I used VASP 6.6.1 with r2SCAN to calculate the degree of spin polarisation near the Fermi level and density of states near the Fermi level of the 15 crystals of three elements in this table. Before these calculations I had relaxed all crystal structures with PBEsol.

```
crystal,structure,degree of spin polarisation (%),DOS within 0.2 eV of the Fermi level (states/eV per atom)
MnAl2Cu,P4/mmm,9,0.39
Fe2PdPt,Cmmm,53,0.58
Mn2Ni5Pt,P4/mmm,19,0.47
TiWO4,P-4m2,33,1.03
Al2CoRh,P4/mmm,50,0.26
CoNi6Pt,Fm-3m,64,0.80
Co4Ni3Cu,P-4m2,72,1.01
Co3Ni3Cu2,P-4m2,70,0.93
Fe3Co4Pd,Pm,62,0.70
Mg4MnN4,P-43m,100,0.21
Hf2VO6,P-3m1,100,0.30
CoPtB,Ima2,50,0.56
CdCoSe2,R3m,27,0.20
Fe4Te3S,Pmm2,16,0.65
MnCoNi2,P2/m,59,0.85
```

I see no clear relation between density of states near the Fermi level and degree of spin polarisation near the Fermi level in this table.